Band gap and formation energy of crystals of three elements

Listed here are 9 crystals of three elements with their band gap and formation energy, as calculated with SCAN in VASP. The column of mean atomic mass needs no calculation, since the formula fixes it.

| crystal | band gap (eV) | mean atomic mass (u) | formation energy (eV/atom) |
|---|---|---|---|
| ScAuSe2 (R-3m) | 0.977 | 100.0 | -1.1669 |
| In5As2P3 (I-4m2) | 0.521 | 81.7 | -0.3234 |
| B5As2P3 (R3m) | 1.244 | 29.7 | -0.3225 |
| TaNbO5 (Pmn2_1) | 2.698 | 50.6 | -3.0246 |
| Ga2SbAs (P-4m2) | 0.000 | 84.0 | -0.2322 |
| LuNbO4 (Cmmm) | 2.700 | 55.3 | -3.3617 |
| Mg4AsBr5 (P-62m) | 2.399 | 57.2 | -1.4274 |
| Sc2PSe (R-3m) | 0.000 | 50.0 | -1.8299 |
| Ge3Sn4C (P-43m) | 0.000 | 88.1 | 0.3864 |

Where one crystal has a larger band gap than another, its formation energy is usually lower. B5As2P3 has a larger band gap than Sc2PSe (1.244 eV against 0.000 eV), yet its formation energy is higher: -0.3225 eV/atom against -1.8299 eV/atom.